Results for crystals that contain lead: volume per atom and density

For 12 crystals that contain lead, the volume per atom and density were calculated with PET-MAD-S 1.6 in UPET. The values are collected in the following table. The mean atomic mass in the table is not a calculated result but follows directly from the chemical formula.

| crystal | structure | mean atomic mass (u) | volume per atom (Å³) | density (g/cm³) |
|---|---|---|---|---|
| Pb2TeS | P3m1 | 144 | 31.771 | 7.50 |
| SnPbSeS | R3m | 109 | 27.105 | 6.69 |
| Cd2Pb3Se5 | C2/m | 124 | 26.932 | 7.65 |
| SnPb4S5 | I4/mmm | 111 | 26.388 | 6.97 |
| LiPb | Fdd2 | 107 | 23.639 | 7.52 |
| GePb4C3 | P-43m | 117 | 21.915 | 8.88 |
| Au2Pb | cubic Laves | 200 | 21.835 | 15.24 |
| WPb2O5 | C2/m | 85 | 17.600 | 8.00 |
| Si2GePb3N8 | Pm | 62 | 14.241 | 7.18 |
| InPb2SbO6 | P4/mmm | 75 | 13.801 | 8.99 |
| PbSbAsO6 | P312 | 56 | 13.800 | 6.68 |
| ZrHfTiPb3O9 | P3m1 | 72 | 13.793 | 8.69 |

Among these crystals, Pb2TeS has the largest volume per atom, at 31.771 Å³, and ZrHfTiPb3O9 the smallest, at 13.793 Å³. The mean atomic mass and the volume per atom tend to rise together: where the mean atomic mass is higher, the volume per atom is mostly larger too.

The comparison of Au2Pb with SnPbSeS departs from the trend: the mean atomic mass is 200 u for Au2Pb and 109 u for SnPbSeS, but the volume per atom is 21.835 Å³ and 27.105 Å³, so Au2Pb has the smaller value. A mean volume per atom of 28.421 Å³ is found for the 3 crystals that contain sulfur, compared with 18.617 Å³ for the rest.